Calculated values of defect formation energy and outward shift of the neighbours for aluminium vacancies in crystals that contain arsenic

The following table reports calculated defect formation energy and outward shift of the neighbours for 11 aluminium vacancies in crystals that contain arsenic, obtained with PBEsol in GPAW.

```
crystal,crystal structure,defect,defect formation energy (eV),mean outward shift of neighbours (Å)
Ga3AlAs4,R3m,"Al vacancy, cell of 31 atoms",3.6,-0.20
Al5As3P2,Cm,"Al vacancy (site 2 of 5), cell of 29 atoms",4.4,-0.20
Al2AsP,R3m,"Al vacancy (next to 1 As and 3 P), cell of 27 atoms",4.9,-0.12
Al2GaAs3,P3m1,"Al vacancy (site 2 of 2), cell of 23 atoms",3.6,-0.22
Al2SbAs,Cm,"Al vacancy (site 5 of 6), cell of 23 atoms",2.6,-0.26
GaAlAs2,P3m1,"Al vacancy (site 2 of 3), cell of 35 atoms",3.7,-0.28
AlGaSbAs,R3m,"Al vacancy, cell of 27 atoms",2.2,-0.40
Al3GaBiAs3,R3m,"Al vacancy (next to 1 As and 3 Bi), cell of 31 atoms",0.8,-0.36
Al4AsP3,Cm,"Al vacancy (site 2 of 4), cell of 31 atoms",5.2,-0.11
AlGa2As3,Cm,"Al vacancy (site 1 of 2), cell of 23 atoms",3.5,-0.20
Al5As4P,I-4,"Al vacancy (next to 4 As), cell of 29 atoms",4.2,-0.24
```

With an outward shift of the neighbours of -0.11 Å, the Al vacancy in Al4AsP3 stands at the upper end of the range, while the Al vacancy in AlGaSbAs, at -0.40 Å, marks the lower end. In general, the outward shift of the neighbours increases with the defect formation energy, so that a higher defect formation energy mostly goes along with a larger outward shift of the neighbours. Comparing the Al vacancy in GaAlAs2 and the Al vacancy in AlGa2As3 shows a deviation from this behaviour, since the Al vacancy in GaAlAs2 combines a higher defect formation energy (3.7 eV against 3.5 eV) with an outward shift of the neighbours that is smaller (-0.28 Å against -0.20 Å). The mean outward shift of the neighbours is -0.17 Å among the 4 crystals that contain phosphorus and -0.27 Å among the remaining ones. The defects were treated as neutral, and their energies are referenced to atoms exchanged with the pure elements.